**Computed band gap and effective hole mass for crystals that contain barium**

Below are calculated values for 6 crystals that contain barium. The table gives the band gap and effective hole mass, computed with r2SCAN in VASP 6.6.1. These calculations start from structures relaxed with a different method, PBEsol. The calculations do not give the mean atomic mass. It is derived from the formula of each crystal. These calculations do not show whether all of these crystals can be made. Some exist only on paper.

```
crystal             band gap (eV)  hole mass (mₑ)  mean atomic mass (u)
BaCdAsF (P4/nmm)              1.3           0.424                  85.9
Ba2YInSe5 (Cmc2_1)            1.6           0.528                  97.0
Ba2TaBiS6 (Fm-3m)             1.3           0.602                  85.7
BaZrHfPbO6 (I-4)              3.9           1.186                  71.0
BaSrHf2O6 (Cmmm)              4.2           1.227                  67.8
Ba2ScTaO6 (Fm-3m)             3.6           1.299                  59.7
```

The band gap and the effective hole mass tend to rise together. A larger band gap usually comes with a larger effective hole mass. An exception to the trend: Ba2YInSe5 has a larger band gap than Ba2TaBiS6 (1.6 eV against 1.3 eV), but a smaller effective hole mass (0.528 mₑ against 0.602 mₑ). The 3 crystals that contain oxygen have a mean band gap of 3.9 eV. The others have a mean of 1.4 eV.